For 8 crystals that contain zinc, the following table gives the effective electron mass and mean nearest-neighbour distance. These values come from calculations with PBEsol, carried out in VASP. The mean atomic mass given in the table is not a result of the calculations but follows directly from the chemical formula.

```
crystal             mean atomic mass (u)  electron mass (mₑ)  mean nearest-neighbour distance (Å)
Mg3Zn2O5 (C2/m)                       28                0.28                                2.106
Mg2ZnCd2O5 (Cm)                       42                0.19                                2.013
Mg4Zn2CdHgS8 (Cm)                     50                0.17                                2.393
HfZn2SnO6 (P2_1/c)                    52                0.27                                2.020
Zn3TeS2 (I-4m2)                       65                0.13                                2.391
Zn2Cd9HgS12 (Cm)                      72                0.12                                2.448
ZnCdSeS (R3m)                         72                0.10                                2.441
Zn2TeS (Cm)                           73                0.12                                2.411
```

The two ends of the table in mean nearest-neighbour distance are Zn2Cd9HgS12, with 2.448 Å, and Mg2ZnCd2O5, with 2.013 Å, the former having the largest mean nearest-neighbour distance and the latter the smallest mean nearest-neighbour distance. If we order the crystals by mean nearest-neighbour distance, we see that those with a larger mean nearest-neighbour distance mostly have a smaller effective electron mass, though not in every case. Compare Mg3Zn2O5 with Mg2ZnCd2O5: Mg3Zn2O5 has the larger mean nearest-neighbour distance, 2.106 Å against 2.013 Å, while its effective electron mass of 0.28 mₑ is larger than the 0.19 mₑ of Mg2ZnCd2O5.

Calculations of this kind do not show whether all of these crystals can actually be made, and some of them exist only on paper.